We calculated the band gap and mean nearest-neighbour distance of 13 crystals of space group P-6m2 that contain chlorine with r2SCAN, using VASP. The results are collected in the table.

| crystal | band gap (eV) | mean nearest-neighbour distance (Å) |
|---|---|---|
| CsSr2AsCl2 | 0.71 | 3.209 |
| Mn4AsC2Cl | 0.00 | 2.191 |
| V4AsC2Cl | 0.00 | 2.183 |
| Sn2SbCl | 0.00 | 3.103 |
| Cs6Se2ICl | 2.10 | 3.542 |
| KSr2AsCl2 | 0.87 | 3.128 |
| Fe4AsC2Cl | 0.00 | 2.131 |
| Ba2TlPCl2 | 0.79 | 3.214 |
| Na2NCl | 0.00 | 2.351 |
| Zn2PCl | 0.00 | 2.442 |
| Mg2PCl | 1.68 | 2.583 |
| Cd2AsCl | 0.00 | 2.830 |
| Sr2IBrCl2 | 3.50 | 2.947 |

No crystal in the table exceeds the mean nearest-neighbour distance of Cs6Se2ICl, which is 3.542 Å, and none falls below that of Fe4AsC2Cl, which is 2.131 Å. As a rule, the mean nearest-neighbour distance is larger where the band gap is larger, though the rule is not strict. One exception is Sr2IBrCl2. Its band gap is larger than that of Ba2TlPCl2 (3.50 eV against 0.79 eV), and still its mean nearest-neighbour distance, at 2.947 Å, is smaller than that of Ba2TlPCl2, at 3.214 Å.